For 6 crystals that contain gallium, elastic constant C33, elastic constant C44, elastic constant C13 and volume per atom were calculated with r2SCAN+D3(BJ) in the unnamed plane-wave code and are given in the table.

```
crystal,structure,C33 (GPa),C44 (GPa),C13 (GPa),volume per atom (Å³)
Ga2TeSe,P-6m2,29.11,9,9,27.38
Ga2TeSe,R3m,29.56,10,10,27.36
Ga2SeS,P-6m2,33.22,9,10,23.03
Sr6GaN5,P6_3/mcm,136.15,21,32,20.57
Ca6GaN5,P6_3/mcm,168.98,18,32,17.03
GaInN2,R-3m,452.21,117,101,10.87
```

- The two rankings, by elastic constant C33 and by volume per atom, ran exactly opposite.
- The 3 crystals that contain selenium had a mean volume per atom of 25.92 Å³, the others one of 16.16 Å³.
- The largest volume per atom was found for Ga2TeSe (P-6m2), at 27.38 Å³. The smallest volume per atom was that of GaInN2, at 10.87 Å³.